# Crystals of space group P3m1 and their Young's modulus, elastic constant C33 and elastic constant C44

The table below lists the Young's modulus, elastic constant C33 and elastic constant C44 of 12 crystals of space group P3m1. All values were calculated with PET-OMAD-S in UPET.

```
crystal     Young's modulus (GPa)  C33 (GPa)  C44 (GPa)
HfTaWC3                     422.2     464.05     212.75
ScAlGa4N6                   206.3     325.09      57.31
Al3GaPN3                    186.2     295.97      69.75
Cu2AgIr                     171.1     275.32      45.39
Al2GaP3                     110.0     156.76      37.78
InBSbP                      107.1     187.13      31.75
SiGe7                       104.4     139.20      37.01
Zn3CuAg                      83.1     188.62      24.10
Si2Ge4SnPb                   75.8     118.14      25.71
CdSn2Se2S                    56.4      78.13      29.10
Mg3ZnHg2S6                   45.6      93.75      14.38
Cd4HgS5                      43.8      93.82      13.71
```

A tendency was apparent for the elastic constant C44 to be higher in crystals whose Young's modulus was higher. This did not hold for Zn3CuAg and CdSn2Se2S. The Young's modulus of Zn3CuAg, 83.1 GPa, exceeded that of CdSn2Se2S, 56.4 GPa, but the elastic constant C44 of Zn3CuAg was lower, at 24.10 GPa against 29.10 GPa.

Whether all of these crystals could be prepared was not shown by the calculations, and several existed only in theory.